Values of elastic constant C13 and minimum optical phonon frequency are given for 17 crystals of space group P3m1 that contain oxygen. They were obtained from MACE-MPA-0 calculations run in MACE 0.3.16. Mean atomic masses are derived from the formulas, not from the calculations.

```
crystal     C13 (GPa)  min. optical phonon at Γ (cm⁻¹)  mean atomic mass (u)
BaSrVSnO6          19                             -123                 49.06
ScAlO3             20                              127                 23.99
YCuTeO             28                               66                 74.01
SrGeCO             49                               83                 47.06
Zn2CdSnO4          70                               17                 53.23
Mg3CdO4            74                               61                 31.17
ZnCd2SnO4          75                               10                 59.11
MgCd2CoO4          76                               37                 46.51
Hf2SnPb3O9         77                               22                 82.75
LaGdO3             79                               90                 68.83
Mg3Zn2CdO6         81                               45                 34.34
MgZn3Cd2O6         83                               33                 45.10
ZrHgCO             84                               12                 79.96
MgCdCuO3           87                               28                 41.38
LaSc3O6            95                               81                 36.98
LuY2ScO6          101                               72                 49.37
YScTi2O6          131                               98                 32.56
```

The elastic constant C13 is highest for YScTi2O6 and lowest for BaSrVSnO6, at 131 GPa and 19 GPa respectively. No trend linking minimum optical phonon frequency to elastic constant C13 is evident in the data. In the table of phonon frequencies, negative values denote imaginary frequencies. An imaginary frequency indicates that the structure is not stable in this form.